**Effective hole mass and elastic constant C11 of crystals that contain yttrium**

I ran PBEsol calculations in VASP 6.6.1 for 16 crystals that contain yttrium. The table gives the resulting effective hole mass and elastic constant C11 for each of them.

| crystal | structure | hole mass (mₑ) | C11 (GPa) |
|---|---|---|---|
| YTaSi2O8 | I-4m2 | 2.4 | 408 |
| YAsO3 | R3m | 2.3 | 149 |
| YAlN2 | R3m | 2.2 | 206 |
| Y2ScAlO6 | P-6m2 | 1.4 | 260 |
| Y2ScAlN4 | P-42m | 1.2 | 181 |
| KYO2 | R-3m | 1.0 | 203 |
| Y2ScAlO6 | R-3 | 1.0 | 338 |
| YBi2ClO4 | P4/mmm | 0.9 | 178 |
| LaYAl2O6 | Fm-3m | 0.8 | 382 |
| LuYAl2O6 | P4/mmm | 0.7 | 413 |
| YScAl2O6 | P4/mmm | 0.7 | 407 |
| Y2ScInN4 | R-3m | 0.5 | 348 |
| Y2SeO2 | I4/mmm | 0.5 | 206 |
| NaYSe2 | R-3m | 0.4 | 92 |
| YSc2GaN4 | I4/mmm | 0.4 | 333 |
| YSc2InN4 | P4mm | 0.4 | 366 |

The effective hole mass and elastic constant C11 columns show no clear relation to each other.